Here we look at 12 crystals that contain antimony. Their density and volume per atom were calculated with PET-OMat-S, using UPET 0.3.1, and are collected in the table.

```
crystal                density (g/cm³)  volume per atom (Å³)
Co2SbAs (Cm)                       8.5                 15.36
FeSb (P6/mmm)                      8.1                 18.16
Zr5AgSb3 (P6_3/mcm)                7.9                 21.58
Mn2Co2SbAs (P-4m2)                 7.8                 15.15
TiSb2 (I4/mcm)                     7.3                 21.98
BiSbTe2O2 (Cmmm)                   7.0                 24.26
SbAs3 (R-3m)                       5.8                 24.96
Ga2In3Sb3As2 (Imm2)                5.3                 31.13
LiSbSe2 (Pmmn)                     5.0                 23.57
ZnSiSb2 (P3m1)                     4.9                 28.73
MgInSb (half-Heusler)              4.8                 29.80
AlGa3Sb2P2 (Pmm2)                  4.5                 25.23
```

- On the whole, the volume per atom decreases as the density increases.
- Not every pair follows this. Although Ga2In3Sb3As2 has a higher density than AlGa3Sb2P2 (5.3 g/cm³ against 4.5 g/cm³), its volume per atom is larger (31.13 Å³ against 25.23 Å³).
- For Ga2In3Sb3As2, the larger volume per atom would by itself lower the density. Its atoms, however, are heavier on average than those of AlGa3Sb2P2 (100 u against 68 u), and this is why Ga2In3Sb3As2 ends up the denser of the two.
- With densities of 7.9 g/cm³ and 7.8 g/cm³, Zr5AgSb3 and Mn2Co2SbAs are close in density, but their volumes per atom (21.58 Å³ and 15.15 Å³) are not.

It is worth remembering that calculations like these do not show which of the crystals can be made. Some exist only on paper.